The table below lists the electron affinity, band gap and maximum atomic spin moment of 8 single layers, all of which were calculated with WC in GPAW 26.7.0. The structures used here were not relaxed in the present calculations but had previously been relaxed with PBEsol.

```json
[
  {"crystal": "MnCdCl4", "electron affinity (eV)": 4.16, "band gap (eV)": 2.074, "max. spin moment of an atom (μB)": 4.4},
  {"crystal": "MnCdBr2Cl2", "electron affinity (eV)": 4.11, "band gap (eV)": 1.982, "max. spin moment of an atom (μB)": 4.4},
  {"crystal": "MnCdBr4", "electron affinity (eV)": 4.10, "band gap (eV)": 1.800, "max. spin moment of an atom (μB)": 4.4},
  {"crystal": "CrBr3", "electron affinity (eV)": 4.53, "band gap (eV)": 1.606, "max. spin moment of an atom (μB)": 2.7},
  {"crystal": "CrIBr2", "electron affinity (eV)": 4.49, "band gap (eV)": 1.417, "max. spin moment of an atom (μB)": 2.8},
  {"crystal": "MnBi2S4", "electron affinity (eV)": 4.70, "band gap (eV)": 0.755, "max. spin moment of an atom (μB)": 4.2},
  {"crystal": "CrClO", "electron affinity (eV)": 4.84, "band gap (eV)": 0.710, "max. spin moment of an atom (μB)": 2.7},
  {"crystal": "CrBrO", "electron affinity (eV)": 4.61, "band gap (eV)": 0.546, "max. spin moment of an atom (μB)": 2.7}
]
```

At the upper end of the electron affinity values stands CrClO with 4.84 eV, and at the lower end stands MnCdBr4 with 4.10 eV. Crystals with a larger electron affinity tend to have a smaller band gap, although the trend is not strict.

Not all crystals follow the trend, as MnCdCl4 and MnCdBr4 show. The electron affinity is larger for MnCdCl4 (4.16 eV versus 4.10 eV), but the band gap of MnCdCl4, 2.074 eV, is larger than that of MnCdBr4, 1.800 eV. If only the 3 crystals that contain cadmium are considered, the average electron affinity is 4.12 eV, whereas the other crystals give an average of 4.63 eV.